**Computed electron affinity and minimum direct gap of films that contain fluorine**

Using GPAW and PBEsol, the electron affinity and minimum direct gap were calculated for 11 films that contain fluorine. The results are tabulated below.

| crystal | crystal structure | film | electron affinity (eV) | minimum direct gap (eV) |
|---|---|---|---|---|
| SrCaF4(11-20) | R-3m | 7.9 Å | 0.94 | 5.734 |
| BaCdAsF(100) | P4/nmm | 6.6 Å | 2.97 | 0.771 |
| NaTlGeF6(110) | F-43m | 8.8 Å | 2.39 | 5.263 |
| CsHClF(010) | Ima2 | 10.3 Å | 1.64 | 4.995 |
| Ca2PbF6(10-10) | P-3m1 | 10.3 Å | 2.05 | 4.618 |
| SiGe2F(001) | – | 10 Å, H-capped, F at the surface | 6.32 | 0.593 |
| CaF2(010) | Pnma | 3.6 Å | 1.58 | 7.744 |
| KBrF6(11-20) | R-3 | 7.6 Å | 4.67 | 3.921 |
| SrZnNF(100) | P4/nmm | 5.5 Å | 2.80 | 0.822 |
| NaTlF2(11-20) | R-3m | 3.5 Å | 1.83 | 4.130 |
| SrZnAsF(100) | P4/nmm | 6.1 Å | 3.01 | 0.717 |

Crystals with a larger minimum direct gap tend to have a smaller electron affinity, although the trend is not without exceptions. One departure concerns NaTlGeF6(110) and NaTlF2(11-20). The minimum direct gap is 5.263 eV for NaTlGeF6(110) and 4.130 eV for NaTlF2(11-20), while the electron affinity is 2.39 eV and 1.83 eV respectively, so the electron affinity of NaTlGeF6(110) is larger despite the larger minimum direct gap. A further exception is KBrF6(11-20) compared with BaCdAsF(100): the minimum direct gap of KBrF6(11-20) is larger (3.921 eV against 0.771 eV), yet its electron affinity is larger (4.67 eV against 2.97 eV). The electron affinity is largest for SiGe2F(001) and smallest for SrCaF4(11-20), with values of 6.32 eV and 0.94 eV respectively.